### Calculated density and volume per atom of crystals that contain niobium

This table contains density and volume per atom of 11 crystals that contain niobium, computed at the SevenNet-0 level with SevenNet 0.13.0.

| crystal | structure | density (g/cm³) | volume per atom (Å³) |
|---|---|---|---|
| TaNbAl6 | C2/m | 5.640 | 16.035 |
| Li2TaNbP2F2 | P-6m2 | 5.908 | 13.620 |
| Nb4As3C | Pmmm | 7.747 | 16.301 |
| TaNbC2 | C2/m | 10.899 | 11.346 |
| Ta3Nb2C5 | C2/m | 11.559 | 11.331 |
| Nb3O7F | Cmmm | 4.888 | 12.653 |
| NbAlO4 | Cmmm | 4.763 | 10.685 |
| TaNbAsP | Pm | 9.269 | 17.009 |
| Nb2C | Fd-3m | 7.625 | 14.361 |
| Ta2NbCrN4 | P3m1 | 9.729 | 12.008 |
| Nb4CN3 | P-3m1 | 7.772 | 11.368 |

- No consistent tendency links the density to the volume per atom among the listed crystals.
- The mean atomic mass divided by the volume per atom gives the density. When u and Å³ are used, a factor of 1.6605 yields g/cm³.
- Values of density of 10.899 g/cm³ for TaNbC2 and 7.772 g/cm³ for Nb4CN3 are found, despite nearly equal values of volume per atom of 11.346 Å³ and 11.368 Å³.
- Averaged over the 5 crystals that contain carbon, the density is 9.120 g/cm³. The remaining crystals average 6.699 g/cm³.